Using VASP 6.6.1 with G0W0@PBE, band gaps were calculated for 12 crystals that contain oxygen. The table gives the results. Geometries come from an earlier relaxation with PBEsol. No calculation lies behind the mean atomic mass. It is fixed by the composition in the formula.

<table>
<tr><th>crystal</th><th>structure</th><th>mean atomic mass (u)</th><th>band gap (eV)</th></tr>
<tr><td>CaPbO2</td><td>P-6m2</td><td>69.82</td><td>1.9</td></tr>
<tr><td>BiAsO4</td><td>I4_1/a</td><td>57.98</td><td>4.2</td></tr>
<tr><td>ZnWO4</td><td>P2/c</td><td>52.20</td><td>4.3</td></tr>
<tr><td>K2Sn2O3</td><td>R-3m</td><td>51.94</td><td>1.7</td></tr>
<tr><td>RbLaTiO4</td><td>I4mm</td><td>48.03</td><td>4.6</td></tr>
<tr><td>WSiO5</td><td>Pm</td><td>41.70</td><td>4.3</td></tr>
<tr><td>BaSrTi2O6</td><td>Amm2</td><td>41.67</td><td>3.3</td></tr>
<tr><td>ZrO2</td><td>P4_2/mnm</td><td>41.07</td><td>5.2</td></tr>
<tr><td>ZrO2</td><td>rutile</td><td>41.07</td><td>5.2</td></tr>
<tr><td>SiGe3O8</td><td>Immm</td><td>31.16</td><td>4.6</td></tr>
<tr><td>AlInB2O6</td><td>R-3</td><td>25.94</td><td>6.4</td></tr>
<tr><td>Mg3ZnO4</td><td>R-3m</td><td>25.29</td><td>5.5</td></tr>
</table>

Crystals with a larger band gap mostly have a lower mean atomic mass, though not in every case. Not every pair fits. ZnWO4 has 4.3 eV for the band gap and BaSrTi2O6 has 3.3 eV, but the mean atomic mass of ZnWO4 (52.20 u) is higher than that of BaSrTi2O6 (41.67 u). Between K2Sn2O3 (1.7 eV) and AlInB2O6 (6.4 eV) lies the whole spread of band gap in this table.